Below are 11 crystals that contain tellurium with their volume per atom and minimum optical phonon frequency, as calculated in GPAW with r2SCAN.

| crystal | structure | volume per atom (Å³) | min. optical phonon at Γ (cm⁻¹) |
|---|---|---|---|
| MgZnTeSe | Pmm2 | 27.59 | 63 |
| ZnCdTe2 | R3m | 31.57 | 36 |
| MgHgTe2 | R3m | 34.64 | 29 |
| Hg3Te2Se | I-4m2 | 33.54 | 15 |
| Li3NbTe3Se | R3m | 35.11 | 35 |
| Zn5TeC2 | P-62m | 16.48 | 41 |
| ZnTe | P6_3mc | 28.25 | 36 |
| HgTe | P3_221 | 32.17 | 20 |
| HgTe | P6_3mc | 35.55 | 20 |
| ZnHg3Te4 | P-4m2 | 33.56 | 21 |
| ZnCdHgTe3 | P3m1 | 32.90 | 22 |

Of all crystals in the table, HgTe (P6_3mc) has the largest volume per atom (35.55 Å³) and Zn5TeC2 the smallest volume per atom (16.48 Å³). There is a rough trend that the volume per atom is smaller where the minimum optical phonon frequency is higher. The trend breaks for Li3NbTe3Se and HgTe (P3_221). Li3NbTe3Se has a minimum optical phonon frequency of 35 cm⁻¹ and HgTe (P3_221) one of 20 cm⁻¹, yet the volume per atom is 35.11 Å³ for Li3NbTe3Se and 32.17 Å³ for HgTe (P3_221), so larger for Li3NbTe3Se. If we split the table, the 6 crystals that contain mercury average 33.73 Å³ in volume per atom, and the remaining ones 27.80 Å³.